This table lists 12 crystals that contain vanadium with their density, mean nearest-neighbour distance and Drude plasma energy. All values were calculated with r2SCAN in the unnamed code.

| crystal | structure | density (g/cm³) | mean nearest-neighbour distance (Å) | Drude plasma energy (eV) |
|---|---|---|---|---|
| TaVRuW | F-43m | 14.27 | 2.693 | 3.2 |
| VS | WC type | 5.25 | 2.377 | 4.6 |
| NbVBC | P3m1 | 6.60 | 1.973 | 6.0 |
| NbVC | I-4m2 | 6.68 | 2.027 | 3.3 |
| Nb2VC3 | P-3m1 | 7.19 | 2.174 | 5.6 |
| V3W | Fm-3m | 10.07 | 2.622 | 7.9 |
| TaVSi | P3m1 | 9.09 | 2.473 | 4.2 |
| VAlNi2 | Heusler | 6.83 | 2.489 | 3.5 |
| Ta2VN3 | P-6 | 11.80 | 2.049 | 2.8 |
| V5Al | Cmmm | 5.74 | 2.515 | 3.8 |
| NbVC2 | P-6m2 | 5.83 | 2.076 | 5.4 |
| V3Mo2 | R-3m | 8.11 | 2.595 | 5.5 |

Between Drude plasma energy and density there is no evident trend across the listed crystals. The 3 crystals that contain tantalum have a mean Drude plasma energy of 3.4 eV. For the others, the mean is 5.1 eV.